Distance to the site's neighbours, change in volume per atom and maximum gap near the Fermi level of point defects in crystals that contain silicon

Here we list distance to the site's neighbours, change in volume per atom and maximum gap near the Fermi level for 12 point defects in crystals that contain silicon. The calculations used PBE and were run in GPAW.

```
crystal	crystal structure	defect	mean distance to neighbours (Å)	change in volume (%)	max. gap near the Fermi level (eV)
Si3Ge3N8	P-6	Ce-doped, cell of 28 atoms	2.147	6.533	1.361
SiC7	P-43m	P-doped, cell of 32 atoms	1.867	4.249	2.112
TiSiO4	Cmmm	12.5% F	2.090	2.058	1.591
Si5Ge	C2/m	Sn-doped, cell of 24 atoms	2.549	1.954	0.475
Si5Ge3	Cm	Bi-doped, cell of 32 atoms	2.692	1.875	0.386
Si3N4	P6_3/m	6.25% C	1.827	1.423	2.529
Si	diamond	As-doped, cell of 54 atoms	2.453	0.029	0.467
SiGeO4	C2	6.25% N	1.716	-0.187	1.820
Si2Ge	C2/m	As-doped, cell of 24 atoms	2.475	-0.194	0.209
BaAlSiH	P3m1	11.1% P, +0.5% biaxial strain in the (0001) plane	2.542	-0.202	0.658
SiGe	Cm	P-doped, cell of 36 atoms	2.424	-0.796	0.429
Si4SnC5	P3m1	Nb-doped, cell of 40 atoms	2.053	-0.957	1.197
```

In most cases, the distance to the site's neighbours is smaller where the maximum gap near the Fermi level is larger. This is a tendency, not a rule. One exception is BaAlSiH with 11.1% P. It has a larger maximum gap near the Fermi level than P-doped SiGe (0.658 eV against 0.429 eV), but its distance to the site's neighbours is larger (2.542 Å against 2.424 Å). Among these crystals, the distance to the site's neighbours of Bi-doped Si5Ge3 is largest, at 2.692 Å. The distance to the site's neighbours of SiGeO4 with 6.25% N is smallest, at 1.716 Å.